Below are calculated values for 16 films that contain tellurium. The table gives the minimum direct gap, electron affinity and ionisation energy, computed with HSE06 in VASP. The crystal structures were relaxed beforehand with another method, PBE.

\begin{tabular}{lrrrrr}
\hline
crystal & crystal structure & film & minimum direct gap (eV) & electron affinity (eV) & ionisation energy (eV) \\
\hline
Mg4TeSe3(11-20) & R3m & 4.3 Å & 3.87 & 3.003 & 6.74 \\
Mg2TeS(010) & Cm & 4.3 Å & 3.85 & 2.785 & 6.63 \\
BeTe(11-20) & wurtzite & 16.0 Å & 2.98 & 2.771 & 5.72 \\
Si7Te2S12(110) & – & 14 Å, Te at the surface & 2.54 & 3.886 & 6.39 \\
ZnTe(110) & zinc blende & 10.9 Å & 2.50 & 3.225 & 5.72 \\
Cd2TeSe(11-20) & P3m1 & 9.1 Å & 2.23 & 3.886 & 6.12 \\
Hg3TeSeS(11-20) & P3m1 & 4.5 Å & 1.94 & 3.920 & 5.86 \\
Ge2TeS(010) & Cm & 4.0 Å & 1.87 & 3.755 & 5.47 \\
Ca2TeSe(11-20) & R-3m & 6.5 Å & 1.79 & 2.697 & 4.49 \\
Ge3TeSeS(010) & Cm & 6.0 Å & 1.48 & 4.093 & 5.41 \\
Ge5Te4S(010) & Cm & 8.3 Å & 1.36 & 3.881 & 5.15 \\
Hg2TeSe(11-20) & P3m1 & 9.1 Å & 1.33 & 4.461 & 5.79 \\
Pb5Te4Se(100) & C2/m & 19.8 Å & 1.25 & 3.933 & 5.16 \\
NaBiTeSe(11-20) & R3m & 6.5 Å & 1.23 & 3.887 & 5.08 \\
HgTe(110) & zinc blende & 11.8 Å & 0.90 & 4.446 & 5.35 \\
HfSiTe4(110) & Cmc2\_1 & 7.6 Å & 0.90 & 4.178 & 5.07 \\
\hline
\end{tabular}

- The electron affinity ranges from 2.697 eV for Ca2TeSe(11-20) to 4.461 eV for Hg2TeSe(11-20).
- Crystals with a larger electron affinity mostly have a smaller minimum direct gap.
- Compare Si7Te2S12(110) with Ca2TeSe(11-20). The electron affinity is 3.886 eV for Si7Te2S12(110) and 2.697 eV for Ca2TeSe(11-20). The minimum direct gap is 2.54 eV for Si7Te2S12(110) and 1.79 eV for Ca2TeSe(11-20), so it is larger for the crystal with the larger electron affinity.
- The mean electron affinity is 4.276 eV for the 3 crystals that contain mercury, and 3.537 eV for the others.